A worked example: band gap, density, mean nearest-neighbour distance and effective electron mass in crystals of space group C2

We calculated the band gap, density, mean nearest-neighbour distance and effective electron mass of 8 crystals of space group C2 with LDA, running the calculations in Quantum ESPRESSO. The table gathers the results.

| crystal | band gap (eV) | density (g/cm³) | mean nearest-neighbour distance (Å) | electron mass (mₑ) |
|---|---|---|---|---|
| Mg2Ge2SbAs2P | 0.7 | 4.18 | 2.4257 | 0.09 |
| HfSi2Ge3N8 | 1.9 | 6.15 | 1.7681 | 0.40 |
| Ca2MgCdSi4O12 | 4.3 | 3.87 | 1.7264 | 0.44 |
| Si3Ge3N8 | 3.2 | 4.81 | 1.7518 | 0.44 |
| Si3GeO8 | 4.8 | 2.88 | 1.6229 | 0.57 |
| Hf3Ge3N8 | 1.6 | 8.50 | 1.8772 | 0.57 |
| SnSiO4 | 3.1 | 3.37 | 1.6893 | 0.63 |
| HfSiO4 | 4.8 | 3.37 | 1.6795 | 0.66 |

Of all the crystals listed, Hf3Ge3N8 has the highest density and Si3GeO8 the lowest density, with 8.50 g/cm³ and 2.88 g/cm³. In this table, mean nearest-neighbour distance and density tend to move in the same direction, with a larger mean nearest-neighbour distance in most cases pairing with a higher density. Not every pair follows this rule. Mg2Ge2SbAs2P has a larger mean nearest-neighbour distance than HfSi2Ge3N8 (2.4257 Å against 1.7681 Å), yet its density is lower: 4.18 g/cm³ against 6.15 g/cm³. A mean density of 6.49 g/cm³ for the 3 crystals that contain nitrogen stands against 3.53 g/cm³ for all the others.